Computed mean nearest-neighbour distance, band gap and Young's modulus for a set of crystals that contain aluminium

This table gives mean nearest-neighbour distance, band gap and Young's modulus for 12 crystals that contain aluminium. The values are not measured. They were calculated with PBEsol+D3, using SIESTA. The mean atomic mass follows from the chemical formula alone, so it is not a calculated result.

```
crystal	structure	mean atomic mass (u)	mean nearest-neighbour distance (Å)	band gap (eV)	Young's modulus (GPa)
GaAlSb2	P3m1	85.06	2.65	0.2	76
AlGa2Sb3	P3m1	88.62	2.65	0.4	79
Al3SbAsP	P3m1	51.43	2.45	0.4	93
AlGa2As3	P3m1	65.20	2.45	0.9	105
Ga3AlAs4	P-43m	66.98	2.45	0.9	105
Al3AsP2	Imm2	36.30	2.38	1.3	110
AlP	zinc blende	28.98	2.37	1.4	115
InAlN2	P-4m2	42.45	1.97	1.3	184
GaAlN2	P3m1	31.18	1.91	2.9	285
AlN	wurtzite	20.49	1.89	4.3	297
AlN	zinc blende	20.49	1.89	3.2	297
AlN	rock salt	20.49	2.02	4.6	561
```

- AlN (rock salt) has the highest Young's modulus, 561 GPa. GaAlSb2 has the lowest, 76 GPa.
- As a rule of thumb for this table, the larger the band gap, the higher the Young's modulus. Not every pair of crystals follows it.
- The tendency does not hold for AlP and InAlN2. For AlP, the band gap is 1.4 eV and the Young's modulus is 115 GPa. For InAlN2, they are 1.3 eV and 184 GPa. So AlP has the larger band gap but the lower Young's modulus.